In-plane Young's modulus and mean nearest-neighbour distance of single layers that contain sulfur

The following table gives the in-plane Young's modulus and mean nearest-neighbour distance for 7 single layers that contain sulfur. Every entry is the result of a SevenNet-0 calculation performed with SevenNet 0.13.0.

| crystal | in-plane Young's modulus (N/m) | mean nearest-neighbour distance (Å) |
|---|---|---|
| ZrSeS | 48.2 | 2.6237 |
| MoS2 | 83.0 | 2.4173 |
| HfSeS | 53.8 | 2.5831 |
| Al5InTeSe3S2 | 51.4 | 2.4338 |
| Al6TeSe3S2 | 52.6 | 2.4307 |
| TiSeS | 44.7 | 2.4511 |
| VS2 | 63.9 | 2.3620 |

I find that mean nearest-neighbour distance and in-plane Young's modulus tend to move in opposite directions: where the mean nearest-neighbour distance is larger, the in-plane Young's modulus is usually lower. I note an exception in HfSeS and Al5InTeSe3S2. Although HfSeS has a larger mean nearest-neighbour distance (2.5831 Å) than Al5InTeSe3S2 (2.4338 Å), its in-plane Young's modulus of 53.8 N/m is higher than the 51.4 N/m found for Al5InTeSe3S2. No crystal in the table exceeds MoS2 in in-plane Young's modulus (83.0 N/m), and none falls below TiSeS (44.7 N/m).